## Computed elastic constant C11 and transverse speed of sound of crystals of space group P-3m1 that contain nitrogen

Calculated elastic constant C11 and transverse speed of sound of 7 crystals of space group P-3m1 that contain nitrogen are collected in the table. All values were obtained with MACE-MPA-0 in MACE.

```
crystal     C11 (GPa)  transverse speed of sound (km/s)
HfCrN2            261                              2.89
Hf3Nb2SiN6        333                              2.99
Zr2VN3            393                              4.05
Zr5NbN6           403                              4.00
Hf5NbN6           437                              3.11
Ti5NbN6           457                              5.13
Ti3CN2            525                              6.11
```

The transverse speed of sound mostly increases together with the elastic constant C11. The trend does not hold for Hf5NbN6 and Zr2VN3. Although the elastic constant C11 of Hf5NbN6 is higher (437 GPa compared with 393 GPa), its transverse speed of sound is lower, at 3.11 km/s against 4.05 km/s. The elastic constant C11 spans from 261 GPa for HfCrN2 to 525 GPa for Ti3CN2.